Results for crystals that contain fluorine: cohesive energies

For 6 crystals that contain fluorine, the cohesive energies were calculated with Hartree-Fock, using VASP 6.6.1, and are collected in the table below. All crystal structures had first been relaxed with AFQMC, and the calculations start from these. The mean atomic mass is not a result of the calculations. It follows directly from the chemical formula.

| crystal | structure | mean atomic mass (u) | cohesive energy (eV/atom) |
|---|---|---|---|
| CaF2 | fluorite | 26 | 4.20 |
| PbF2 | fluorite | 82 | 2.50 |
| KZnF3 | cubic perovskite | 32 | 2.76 |
| CdF2 | fluorite | 50 | 2.34 |
| SrF2 | fluorite | 42 | 4.11 |
| RbZnF3 | cubic perovskite | 42 | 2.70 |

There is a general trend in the table. When the cohesive energy is higher, the mean atomic mass is in most cases lower. Compare PbF2 with CdF2: the cohesive energy is higher for PbF2 (2.50 eV/atom) than for CdF2 (2.34 eV/atom), while the mean atomic mass of PbF2 (82 u) is higher than that of CdF2 (50 u). This is an exception to the tendency. With 4.20 eV/atom, the cohesive energy of CaF2 is the highest in the table. The cohesive energy of CdF2, 2.34 eV/atom, is the lowest.